**Computed minimum direct gaps of crystals of space group I-4m2**

Calculations with G0W0@PBE in VASP were carried out for 14 crystals of space group I-4m2. The table lists the resulting minimum direct gaps. The crystal structures had been relaxed with PBE beforehand. The mean atomic mass listed was obtained from the formula of each crystal.

| crystal | minimum direct gap (eV) | mean atomic mass (u) |
|---|---|---|
| KAlF4 | 10.7 | 24 |
| KScF4 | 10.4 | 27 |
| CsGaF4 | 9.6 | 46 |
| KGaF4 | 9.4 | 31 |
| GaTlF4 | 7.9 | 58 |
| KInF4 | 7.6 | 38 |
| SiGeO4 | 6.2 | 27 |
| HfGeO4 | 4.8 | 53 |
| Al2GaAs3 | 1.9 | 58 |
| AlGa2As3 | 1.4 | 65 |
| Si5Ge | 1.1 | 36 |
| AlIn2N3 | 0.9 | 50 |
| AlGa2Sb3 | 0.8 | 89 |
| Si2Ge3Sn | 0.7 | 65 |

Crystals with a higher mean atomic mass generally had a smaller minimum direct gap. Against the tendency, GaTlF4 shows a higher mean atomic mass than Si5Ge (58 u vs. 36 u), while its minimum direct gap is larger (7.9 eV vs. 1.1 eV). Down the series KAlF4 10.7 eV, KGaF4 9.4 eV, KInF4 7.6 eV, only one element changed, and the minimum direct gap went down with each step.